The table below lists the volume per atom, maximum zone-centre phonon frequency without LO shift and minimum optical phonon frequency of 7 crystals that contain tungsten, all calculated with PET-OMAD-S in UPET 0.3.1.

```
crystal,structure,volume per atom (Å³),"max. phonon at Γ, no LO shift (cm⁻¹)",min. optical phonon at Γ (cm⁻¹)
TaV2WCN3,P3m1,9.5,707.6,92.57
NbW2C3,Immm,10.5,664.4,67.05
ZrTa4WC6,P3m1,11.1,707.1,62.76
HfW3Si8,Cmmm,13.9,394.8,105.84
WMoO6,Imma,13.9,1023.5,-234.28
AlAgRuW,F-43m,14.9,268.6,102.70
TiTaW2Mo4,P4/mmm,15.6,277.7,115.76
```

- For minimum optical phonon frequency, the extremes are TiTaW2Mo4 (115.76 cm⁻¹), with the highest value, and WMoO6 (-234.28 cm⁻¹), with the lowest value.
- In most cases, the crystals with a higher minimum optical phonon frequency show a lower maximum zone-centre phonon frequency without LO shift.
- Exceptions exist. For TaV2WCN3, the minimum optical phonon frequency is 92.57 cm⁻¹ and the maximum zone-centre phonon frequency without LO shift 707.6 cm⁻¹, for NbW2C3 they are 67.05 cm⁻¹ and 664.4 cm⁻¹, so the minimum optical phonon frequency of TaV2WCN3 is higher while its maximum zone-centre phonon frequency without LO shift is higher.

The table lists phonon frequencies. Those with a minus sign are imaginary, so a structure that has one is not stable in this form.